Here are 12 crystals that contain zirconium. We calculated their minimum direct gaps with PBEsol, using CP2K. One thing to know: the crystal structures came from an earlier relaxation with r2SCAN. One column doesn't come from the calculations: the mean atomic mass. You get that from the formula.

```
crystal	minimum direct gap (eV)	mean atomic mass (u)
ZrHf2GeO8 (C2/m)	2.3	54.07
Zr2HfTiO8 (P2/m)	2.4	44.73
Sr2ZrTiO6 (P4/mmm)	2.4	41.03
ZrSi3O8 (Immm)	3.1	25.29
BaZr2PbO6 (P4/mmm)	3.5	62.30
ZrHf3O8 (Pmmm)	3.5	62.89
ZrHf2O6 (Immm)	3.6	60.47
ZrO2 (P2_1/c)	3.6	41.07
Sr2ZrSnO6 (Fm-3m)	4.0	48.12
Li4ZrCO6 (C2)	4.3	18.92
ZrHfO4 (I4_1/a)	4.4	55.62
ZrSiO4 (P-6m2)	4.9	30.55
```

For the minimum direct gap, the two ends are ZrSiO4 at 4.9 eV and ZrHf2GeO8 at 2.3 eV. The minimum direct gap doesn't tell you much about the mean atomic mass here. They aren't related in any clear way.